Maximum zone-centre phonon frequency without LO shift, density and volume per atom of crystals that contain tantalum

The table below lists the maximum zone-centre phonon frequency without LO shift, density and volume per atom of 8 crystals that contain tantalum, calculated with PBE in SIESTA 5.4.2.

| crystal | structure | max. phonon at Γ, no LO shift (cm⁻¹) | density (g/cm³) | volume per atom (Å³) |
|---|---|---|---|---|
| Li2TaSbO6 | R-3 | 801.4 | 6.281 | 10.908 |
| TiTaAl2 | Pmmm | 312.0 | 7.101 | 16.531 |
| LaTa2AlO8 | P2 | 799.4 | 7.294 | 12.442 |
| Ta2O5 | Cmmm | 840.7 | 7.434 | 14.101 |
| TaGe | zinc blende | 239.7 | 8.399 | 25.066 |
| TaNb | P4/mmm | 183.7 | 12.223 | 18.602 |
| Ta2Nb | P-3m1 | 168.5 | 13.802 | 18.239 |
| TaRu | CsCl type | 138.3 | 14.624 | 16.011 |

As a rule, the maximum zone-centre phonon frequency without LO shift goes down as the density goes up, though not in every case. Ta2O5 and TiTaAl2 go against this: Ta2O5 has a density of 7.434 g/cm³ and TiTaAl2 one of 7.101 g/cm³, but the maximum zone-centre phonon frequency without LO shift is 840.7 cm⁻¹ for Ta2O5 and 312.0 cm⁻¹ for TiTaAl2, so that of Ta2O5 is higher.